Here are 7 crystals that contain silicon. The columns show Debye temperature, bulk modulus and Poisson's ratio. These are calculated values. The method is PBEsol, and the program is GPAW 26.7.0.

| crystal | structure | elastic Debye temperature (K) | bulk modulus (GPa) | Poisson's ratio |
|---|---|---|---|---|
| WSi2 | P6_222 | 552.6 | 235 | 0.2265 |
| Cr2WSi6 | C222 | 687.7 | 217 | 0.2045 |
| ZrHfSi2S2 | Imma | 490.2 | 143 | 0.2309 |
| Si7Sn | Amm2 | 496.0 | 83 | 0.2378 |
| Si3Sn | P-4m2 | 416.3 | 76 | 0.2442 |
| Si5Sn3 | Cmm2 | 348.2 | 68 | 0.2588 |
| LiGaSi | half-Heusler | 465.7 | 64 | 0.2149 |

The top value of the bulk modulus belongs to WSi2: 235 GPa. The bottom value belongs to LiGaSi: 64 GPa. A higher bulk modulus mostly goes with a higher Debye temperature. The link is not strict. Not every pair fits. WSi2 has the higher bulk modulus, 235 GPa compared with 217 GPa for Cr2WSi6. Its Debye temperature, 552.6 K, is lower than the 687.7 K of Cr2WSi6.